The table below gives the minimum direct gap, density and mean nearest-neighbour distance of 9 crystals that contain oxygen, all calculated with RPBE in Quantum ESPRESSO.

| crystal | structure | minimum direct gap (eV) | density (g/cm³) | mean nearest-neighbour distance (Å) |
|---|---|---|---|---|
| ZrSeO | P4/nmm | 0.7 | 6.7 | 2.46 |
| Sb2O3 | P-3m1 | 0.9 | 6.5 | 2.30 |
| In2CdO4 | spinel | 1.0 | 6.5 | 2.23 |
| Bi2O3 | P-3m1 | 1.7 | 9.6 | 2.42 |
| Y2TeO2 | I4/mmm | 2.2 | 5.6 | 2.51 |
| HfTi3O8 | C222 | 2.3 | 4.9 | 1.97 |
| ZrTiO4 | I-4m2 | 2.5 | 4.2 | 2.01 |
| Sc2CdO4 | spinel | 2.8 | 4.6 | 2.16 |
| La2O3 | P-3m1 | 4.1 | 6.3 | 2.46 |

The minimum direct gap and the density mostly run opposite: where the minimum direct gap is larger, the density tends to be lower. Compare Bi2O3 with Sb2O3: minimum direct gap 1.7 eV against 0.9 eV, density 9.6 g/cm³ against 6.5 g/cm³. The minimum direct gap of Bi2O3 is larger, and still its density is higher. A further exception is La2O3 compared with HfTi3O8. La2O3 has the larger minimum direct gap (4.1 eV versus 2.3 eV), while its density of 6.3 g/cm³ is higher than that of HfTi3O8, which is 4.9 g/cm³. La2O3 has the largest minimum direct gap in the table (4.1 eV). The smallest minimum direct gap belongs to ZrSeO (0.7 eV).